Crystals that contain beryllium: longitudinal speed of sound, transverse speed of sound, band gap and shear modulus

The following table contains calculated values of the longitudinal speed of sound, transverse speed of sound, band gap and shear modulus for 13 crystals that contain beryllium. The calculations were carried out in VASP with r2SCAN.

| crystal | structure | longitudinal speed of sound (km/s) | transverse speed of sound (km/s) | band gap (eV) | shear modulus (GPa) |
|---|---|---|---|---|---|
| Be2C | antifluorite | 14.565 | 9.85 | 1.52 | 239 |
| Be2SiGeAsP3 | P1 | 7.404 | 4.56 | 1.00 | 70 |
| Be2Ge | antifluorite | 6.851 | 4.07 | 0.00 | 65 |
| BeSnP2 | I-42d | 6.209 | 3.73 | 1.22 | 55 |
| Be6BiAsP2 | Fmm2 | 6.080 | 3.69 | 0.00 | 60 |
| BeMoO4 | F-43m | 7.244 | 3.48 | 4.40 | 29 |
| BeWO4 | F-43m | 6.000 | 2.90 | 5.10 | 30 |
| Be2SiSnSb4 | I-4 | 4.592 | 2.74 | 0.23 | 38 |
| BeS2 | Cccm | 5.527 | 2.68 | 1.43 | 14 |
| Mn3BeSe4 | P-43m | 4.609 | 2.31 | 1.12 | 23 |
| Be2Cd3Se4S | I-4m2 | 4.326 | 2.15 | 1.50 | 23 |
| MgBeCd2Te4 | P3m1 | 3.525 | 1.74 | 1.74 | 15 |
| HfBeAg2S4 | I-42m | 4.112 | 1.67 | 2.19 | 15 |

Crystals with a higher transverse speed of sound mostly have a higher longitudinal speed of sound as well. An exception is found in BeSnP2 and BeMoO4: BeSnP2 has the higher transverse speed of sound of the two (3.73 km/s against 3.48 km/s), yet its longitudinal speed of sound is lower than that of BeMoO4 (6.209 km/s against 7.244 km/s). The highest longitudinal speed of sound in the table is found for Be2C (14.565 km/s), the lowest for MgBeCd2Te4 (3.525 km/s).